Calculated density of states near the Fermi level and work function of films that contain niobium

We collect here the density of states near the Fermi level and work function of 12 films that contain niobium. PBEsol calculations in CP2K provide every value. The structures we use had previously been relaxed with a different method, PBE.

| crystal | crystal structure | film | DOS within 0.2 eV of the Fermi level (states/eV per atom) | work function (eV) |
|---|---|---|---|---|
| Nb4N5(001) | I4/m | 6.4 Å | 0.341 | 3.28 |
| TiNbO4(100) | I-4m2 | 5.9 Å | 0.345 | 3.95 |
| Ta5Nb2B7(110) | – | 11 Å, Nb at the surface | 0.496 | 4.24 |
| TiNbGe4(110) | F222 | 4.4 Å | 0.519 | 4.23 |
| Nb2AsP(010) | Imm2 | 6.9 Å | 0.591 | 4.78 |
| HfNbN2(010) | C2/m | 7.7 Å | 0.606 | 3.99 |
| Nb2TeC(100) | Imm2 | 8.0 Å | 0.609 | 4.37 |
| NbMoSi4(100) | Cmmm | 4.6 Å | 0.666 | 4.49 |
| NbWMoC3(010) | Amm2 | 4.4 Å | 0.677 | 4.19 |
| NbWSi2Ge2(010) | Amm2 | 4.7 Å | 0.956 | 4.52 |
| TaNbW3(110) | I4mm | 4.6 Å | 1.383 | 4.64 |
| NbCo3(0001) | P6_3/mmc | 6.2 Å | 1.895 | 5.01 |

On the whole, the density of states near the Fermi level grows with the work function: where the work function is larger, the density of states near the Fermi level is mostly higher too. Nb2AsP(010) and NbWMoC3(010) run against this trend: Nb2AsP(010) has the larger work function (4.78 eV against 4.19 eV), yet its density of states near the Fermi level is lower, 0.591 states/eV per atom against 0.677 states/eV per atom. NbCo3(0001) has the largest work function in the table, 5.01 eV, and Nb4N5(001) the smallest, 3.28 eV.